# Table of density, basal-plane Drude plasma energy, mean nearest-neighbour distance and basal-plane product of resistivity and mean free path for crystals of two elements

Included here are 7 crystals of two elements, each with its density, basal-plane Drude plasma energy, mean nearest-neighbour distance and basal-plane product of resistivity and mean free path. The calculations were carried out in the unnamed code at the PBEsol level.

```
crystal  structure  density (g/cm³)  basal-plane Drude plasma energy (eV)  mean nearest-neighbour distance (Å)  basal-plane product of resistivity and mean free path (×10⁻¹⁶ Ω m²)
LiAu     NiAs type            9.377                                 3.696                                2.644                                                               30.020
VSb2        I4/mcm            8.361                                 3.033                                2.796                                                               17.316
VNi3        I4/mmm            8.756                                 3.871                                2.460                                                               11.896
Ta3C2        P-3m1           14.922                                 4.659                                2.165                                                               10.585
TiAl5          R32            3.165                                 4.555                                2.750                                                               10.307
Ni2B        I4/mcm            8.360                                 4.568                                2.108                                                                9.338
Al2Ru       P4/mmm            5.185                                 6.918                                2.527                                                                9.261
```

There is a broad tendency for a higher basal-plane Drude plasma energy to go with a smaller basal-plane product of resistivity and mean free path. One counter-example is LiAu, whose basal-plane Drude plasma energy of 3.696 eV is higher than the 3.033 eV of VSb2. Even so, its basal-plane product of resistivity and mean free path is larger, at 30.020 ×10⁻¹⁶ Ω m² compared with 17.316 ×10⁻¹⁶ Ω m².